Minimum direct gap and electronic permittivity across crystals that contain beryllium

Listed are 11 crystals that contain beryllium with their minimum direct gap and electronic permittivity, as calculated with PBEsol in VASP 6.6.1.

```
crystal	structure	minimum direct gap (eV)	electronic relative permittivity
ZnBe3Se4	R3m	2.752	6.383
ZnBeS2	I-42d	2.981	5.768
BeSe	zinc blende	4.263	6.120
Be4TeSe3	P-43m	1.857	6.535
ZnBeS2	P6_3mc	3.158	5.692
Be3CdSeS3	P3m1	2.083	5.920
Be3CdTe4	Cm	1.776	7.846
ZnBeS2	R3m	3.203	5.711
Be4Te3Se	P-43m	1.809	7.256
Be3CdSe3S	R3m	2.522	6.347
Be2CdN2	P-3m1	1.578	7.519
```

The electronic permittivity is highest for Be3CdTe4, at 7.846, and lowest for ZnBeS2 (P6_3mc), at 5.692. Crystals with a larger minimum direct gap mostly have a lower electronic permittivity. ZnBe3Se4 departs from this. Its minimum direct gap is larger than that of Be3CdSeS3 (2.752 eV against 2.083 eV), yet its electronic permittivity is higher (6.383 against 5.920). Of the crystals listed, 5 contain sulfur. Their mean electronic permittivity is 5.888, compared with 6.943 for the others.